Listed here are 13 crystals that contain niobium together with their densities of states near the Fermi level. The values were computed with SCAN in VASP. Structural relaxation had been carried out earlier with r2SCAN, not with the method of these calculations. The column for mean atomic mass is obtained from the formula of each crystal and not from the calculations.

| crystal | structure | mean atomic mass (u) | DOS within 0.2 eV of the Fermi level (states/eV per atom) |
|---|---|---|---|
| Sr2TiNbO6 | P4/mmm | 41.2 | 0.204 |
| TiNbAl3IrRu4 | Amm2 | 81.8 | 0.319 |
| TiNbWC3 | P3m1 | 60.1 | 0.359 |
| NbMoN2 | P-3m1 | 54.2 | 0.399 |
| Hf2NbSiC4 | P3m1 | 65.8 | 0.402 |
| Nb2GaC | P6_3/mmc | 66.9 | 0.419 |
| HfNb2VN4 | Pmm2 | 58.9 | 0.433 |
| Nb2CoNi2Si4 | P3m1 | 52.7 | 0.553 |
| NbAl3Mo4 | P4/mmm | 69.7 | 0.566 |
| Hf3Nb3C4 | P3m1 | 86.2 | 0.590 |
| Ti3Nb2Ru5 | P2/m | 83.5 | 0.627 |
| Nb6AlPb | Pm-3 | 99.0 | 1.290 |
| Nb3Ge | Pm-3n | 87.8 | 1.322 |

Among these crystals the density of states near the Fermi level is highest for Nb3Ge (1.322 states/eV per atom) and lowest for Sr2TiNbO6 (0.204 states/eV per atom). The data show that a higher mean atomic mass is usually found alongside a higher density of states near the Fermi level. Nb2CoNi2Si4 and TiNbAl3IrRu4 do not follow the tendency. The density of states near the Fermi level is 0.553 states/eV per atom for Nb2CoNi2Si4 and 0.319 states/eV per atom for TiNbAl3IrRu4, so higher for Nb2CoNi2Si4, while the mean atomic mass of Nb2CoNi2Si4 (52.7 u) is lower than that of TiNbAl3IrRu4 (81.8 u).

Calculations of this kind do not show whether all of these crystals can be made, and some of them exist only on paper.